For 6 crystals that contain iron, maximum atomic spin moment and elastic constant C11 were computed using PBEsol in the unnamed code, and the results are collected below. Mean atomic mass follows from the chemical formula alone and is given for comparison.

```
crystal,mean atomic mass (u),max. spin moment of an atom (μB),C11 (GPa)
Ba2Fe2Se2Cl2O (I4/mmm),70.13,3.4,86
Ba2Fe2Se2OF2 (I4/mmm),66.48,3.3,124
Fe2CoPb (F-43m),94.46,2.8,192
Fe2NiSn (F-43m),72.27,2.7,191
CrFeCoGe (F-43m),59.85,1.7,268
AlFe3C (Pm-3m),41.31,0.5,460
```

At 460 GPa, the elastic constant C11 of AlFe3C is the highest in the set, while Ba2Fe2Se2Cl2O sits at the bottom with 86 GPa. In general, the maximum atomic spin moment falls as the elastic constant C11 rises, with a few departures. Not every pair fits. Fe2CoPb has 192 GPa for the elastic constant C11 and Fe2NiSn has 191 GPa, but the maximum atomic spin moment of Fe2CoPb (2.8 μB) is larger than that of Fe2NiSn (2.7 μB).